## Calculated degree of spin polarisation near the Fermi level, maximum atomic spin moment and density of states near the Fermi level across crystals of four elements

Using VASP with LDA, we calculated the degree of spin polarisation near the Fermi level, maximum atomic spin moment and density of states near the Fermi level of 12 crystals of four elements, and the results are collected in the table. Structures used here were relaxed beforehand with rVV10.

| crystal | structure | degree of spin polarisation (%) | max. spin moment of an atom (μB) | DOS within 0.2 eV of the Fermi level (states/eV per atom) |
|---|---|---|---|---|
| TiHgSnTe4 | R3m | 37 | 0.34 | 0.60 |
| TiCdSnTe4 | R3m | 44 | 0.35 | 0.56 |
| TiGaS2Br2 | Pmm2 | 40 | 0.49 | 0.66 |
| VSnAs2Cl2 | P2/m | 30 | 0.52 | 0.57 |
| ReSnSe2S2 | Cm | 8 | 0.59 | 0.68 |
| VPtSe2S2 | C2/m | 60 | 1.11 | 0.46 |
| TaFeSe2S2 | P-6m2 | 13 | 1.54 | 0.70 |
| NbFeSe2S2 | P-6m2 | 14 | 1.55 | 0.74 |
| VFeSe2S2 | P-6m2 | 6 | 1.69 | 0.78 |
| TiVP2Te6 | C2 | 29 | 1.81 | 0.62 |
| FeSbSe2S2 | P-6m2 | 32 | 1.90 | 0.60 |
| Mn2SbPSe6 | R3 | 36 | 3.74 | 0.51 |

In general, a higher density of states near the Fermi level goes with a lower degree of spin polarisation near the Fermi level in this table. TiGaS2Br2 and VSnAs2Cl2 run against this tendency: TiGaS2Br2 has the higher density of states near the Fermi level of the two (0.66 states/eV per atom against 0.57 states/eV per atom), yet its degree of spin polarisation near the Fermi level is higher (40 % against 30 %).

NbFeSe2S2 is another exception: its density of states near the Fermi level is higher than that of ReSnSe2S2 (0.74 states/eV per atom vs. 0.68 states/eV per atom), yet its degree of spin polarisation near the Fermi level is higher (14 % vs. 8 %). Among all entries, VPtSe2S2 shows the highest degree of spin polarisation near the Fermi level (60 %) and VFeSe2S2 the lowest (6 %). Mean degree of spin polarisation near the Fermi level: 16 % for the 4 crystals that contain iron, 36 % for the others. For VFeSe2S2 6 %, NbFeSe2S2 14 %, TaFeSe2S2 13 %, where one element moves down its group, the degree of spin polarisation near the Fermi level does not move consistently one way.